## The net spin moment per atom and density of states near the Fermi level of crystals that contain silver

For this report, the net spin moment per atom and density of states near the Fermi level of 10 crystals that contain silver were calculated with r2SCAN using VASP 6.6.1, and the results are collected in the following table. Before these calculations, the structures of the crystals had been relaxed with a different method, PBE. The mean atomic mass is included for comparison, and it is obtained from the chemical formula rather than from the calculations.

| crystal | structure | mean atomic mass (u) | net moment per atom (μB) | DOS within 0.2 eV of the Fermi level (states/eV per atom) |
|---|---|---|---|---|
| AgRuSO | R3m | 64 | 0.25 | 0.434 |
| PrAg2Si2 | I4/mmm | 83 | 0.46 | 0.456 |
| AlNi2Ag | P3m1 | 63 | 0.27 | 0.623 |
| Ga2Fe3Ag3 | Pmmm | 79 | 1.02 | 0.668 |
| Co2Cu4Ag | C2/m | 69 | 0.54 | 0.539 |
| CoAg | CsCl type | 83 | 0.98 | 1.149 |
| AlCoAg | R3m | 65 | 0.46 | 0.312 |
| CoAg | Cmmm | 83 | 0.98 | 0.610 |
| Co3Ag | I4/mmm | 71 | 1.44 | 0.715 |
| FeAgSO | R3m | 53 | 0.95 | 0.692 |

There is a tendency in the table for a higher density of states near the Fermi level to go together with a larger net spin moment per atom, even if not every crystal fits it. AlNi2Ag does not follow this trend, however: its density of states near the Fermi level is higher than that of Co2Cu4Ag (0.623 states/eV per atom against 0.539 states/eV per atom), yet its net spin moment per atom, 0.27 μB, is smaller than the 0.54 μB of Co2Cu4Ag. The two ends of the range of net spin moment per atom are Co3Ag, with the largest net spin moment per atom of 1.44 μB, and AgRuSO, with the smallest net spin moment per atom of 0.25 μB.